**Mean nearest-neighbour distance and density of crystals that contain cobalt**

Table of mean nearest-neighbour distance and density, calculated with HSE06 in the unnamed code, covering 12 crystals that contain cobalt. The mean atomic mass is not a calculated result but follows from the formula.

```
crystal        structure  mean atomic mass (u)  mean nearest-neighbour distance (Å)  density (g/cm³)
Co2B        antifluorite                  42.9                                2.108              7.4
ZnCo2Si           P4/mmm                  52.8                                2.364              8.2
Al4CoAs4Se           R3m                  54.6                                2.444              4.0
Fe5Co              P-62m                  56.4                                2.361              9.7
VCo2Ge2           I4/mmm                  62.8                                2.388              7.5
CoGe2             I4/mmm                  68.1                                2.500              8.3
HfCo2Si2          I4/mmm                  70.5                                2.337              9.0
TaCo2Si2          I4/mmm                  71.0                                2.303              9.6
HfCo2SiGe           Cmcm                  79.4                                2.346              9.8
CoMo2             I4/mcm                  83.6                                2.473             10.2
FeCoNi4Pt3            Cm                 103.9                                2.571             13.2
CoNiPt2           P4/mmm                 126.9                                2.649             15.4
```

CoNiPt2 has the highest density, at 15.4 g/cm³. Al4CoAs4Se has the lowest, at 4.0 g/cm³. There is a general tendency here for a higher density to go with a higher mean atomic mass. Fe5Co goes against this: its density is higher than that of CoGe2 (9.7 g/cm³ against 8.3 g/cm³), yet its mean atomic mass of 56.4 u is lower than the 68.1 u of CoGe2. Although its atoms are heavier, CoGe2 is less dense than Fe5Co because its volume per atom is larger, 13.7 Å³ compared with 9.6 Å³.